The table below lists the maximum shift of a host atom and density of states near the Fermi level of 9 point defects in crystals that contain boron, all calculated with r2SCAN in VASP 6.6.1.

| crystal | crystal structure | defect | max. shift of a host atom (Å) | DOS within 0.4 eV of the Fermi level (states/eV per atom) |
|---|---|---|---|---|
| B3PN2 | P3m1 | B vacancy (next to 3 N), cell of 23 atoms | 0.2 | 0.194 |
| LaB6 | Pm-3m | La interstitial, cell of 29 atoms | 0.6 | 0.207 |
| YB2 | P6/mmm | Y vacancy, cell of 23 atoms | 0.0 | 0.250 |
| RuB2 | Pmmn | B interstitial, cell of 25 atoms | 0.1 | 0.258 |
| CdSnB4 | Pmmm | Sn-on-Cd antisite, cell of 24 atoms | 0.0 | 0.259 |
| AlPd6BBi | P-6 | B interstitial, cell of 28 atoms | 0.9 | 0.265 |
| Sc2BC2 | I4/mmm | C vacancy, cell of 24 atoms | 0.2 | 0.375 |
| MoB2 | P6/mmm | B vacancy, cell of 23 atoms | 0.1 | 0.435 |
| Cr3B2 | P4/mbm | B vacancy, cell of 29 atoms | 0.1 | 0.715 |

Comparing the density of states near the Fermi level with the maximum shift of a host atom row by row, no consistent pattern shows up. The density of states near the Fermi level is highest for the B vacancy in Cr3B2, at 0.715 states/eV per atom, and lowest for the B vacancy in B3PN2, at 0.194 states/eV per atom.